The table lists bulk modulus and volume per atom for 19 crystals that contain titanium. All values were obtained from SevenNet-0 calculations in SevenNet.

```
crystal       structure  bulk modulus (GPa)  volume per atom (Å³)
TiSnSe4            Imma                  27                 25.62
CsTiSeO            Pmm2                  36                 27.59
TiSiO4             Fmmm                  98                 21.55
TiSiO4            F-43m                 118                 20.89
ZrHfTiNi3Sn3         Cm                 121                 18.72
HfTi2Ni3Sn3        Imm2                 132                 18.08
HfTiSiGe             Pm                 133                 16.71
ZrTiMn2O6            R3                 133                 11.92
TiNbSi3Ge            C2                 140                 15.01
TiVSi4             Amm2                 144                 13.56
TiNbSi4            Amm2                 145                 14.83
TiNbSi4          P2_1/m                 147                 14.76
TiCoNiSi6          P3m1                 156                 14.22
LaTiAl2O6         P-3m1                 158                 11.56
TiBeCo2         Heusler                 172                 10.93
TiCoRhRu           Pmmm                 212                 13.49
TiNbCN             P3m1                 258                 10.81
Hf2Ti2NbC4N        Imm2                 261                 11.30
Ti2NbN3            C2/m                 265                 10.09
```

The highest bulk modulus in the table belongs to Ti2NbN3 (265 GPa), the lowest to TiSnSe4 (27 GPa). Where the volume per atom is larger, the bulk modulus is usually lower. An exception is TiNbSi4 (P2_1/m), whose volume per atom of 14.76 Å³ exceeds that of ZrTiMn2O6 (11.92 Å³), yet whose bulk modulus (147 GPa) is higher than that of ZrTiMn2O6 (133 GPa). The 3 crystals that contain nitrogen have a mean bulk modulus of 261 GPa, the others 130 GPa.